Below are the transverse speed of sound and Poisson's ratio of 8 crystals that contain palladium, as calculated using MACE-MPA-0 in MACE.

```
crystal,transverse speed of sound (km/s),Poisson's ratio
Ta3Pd (Pm-3n),2.14,0.35
MnCoNi5Pd (Pmm2),3.18,0.28
Zr3TiPd4Sn4 (P-43m),2.37,0.32
Pd4SeO3 (I-42m),1.84,0.39
Fe12PdPt3 (I4/mmm),2.02,0.37
Ni2Pd (Immm),2.72,0.32
CoNiPd (I4mm),2.98,0.30
PdMoSi (half-Heusler),2.44,0.38
```

MnCoNi5Pd shows the highest transverse speed of sound in the table, at 3.18 km/s, whilst Pd4SeO3 shows the lowest, at 1.84 km/s. Crystals whose transverse speed of sound is higher mostly show a lower Poisson's ratio. PdMoSi and Ta3Pd are an exception: the transverse speed of sound of PdMoSi is higher (2.44 km/s against 2.14 km/s), but its Poisson's ratio of 0.38 is higher than that of Ta3Pd (0.35). Splitting the table, the 3 crystals that contain nickel give a mean transverse speed of sound of 2.96 km/s and the others 2.16 km/s.